Computed values of mean nearest-neighbour distance and density for crystals that contain magnesium

Values of mean nearest-neighbour distance and density are given for 10 crystals that contain magnesium. All were obtained from PBE+D3(BJ)+U calculations performed with VASP 6.6.1.

```
crystal        structure  mean nearest-neighbour distance (Å)  density (g/cm³)
MgSnO2              P4mm                                2.054             4.26
MgZn2CdS4           P3m1                                2.344             3.90
MgZnSeS             P3m1                                2.410             3.75
Mg2Zn3CdSe3S3       P31m                                2.418             4.22
MgZn3Cd2Se3S3       P31m                                2.428             4.67
MgZnSe2             P3m1                                2.468             4.28
Mg2Zn3CdSe6         P31m                                2.476             4.70
MgZn3Cd2Se6         P31m                                2.484             5.11
Mg4Se3S            P-43m                                2.493             3.06
RbMg2AsS           I-4m2                                2.578             2.68
```

MgZn3Cd2Se6 has the highest density in the table, 5.11 g/cm³. The lowest value, 2.68 g/cm³, belongs to RbMg2AsS. In this table the mean nearest-neighbour distance and the density show no clear relation. The 7 crystals in the table that contain zinc differ in mean density from the others: 4.38 g/cm³ compared with 3.33 g/cm³. MgZn3Cd2Se6 and Mg4Se3S have nearly the same mean nearest-neighbour distance (2.484 Å and 2.493 Å) but clearly different values of density (5.11 g/cm³ and 3.06 g/cm³).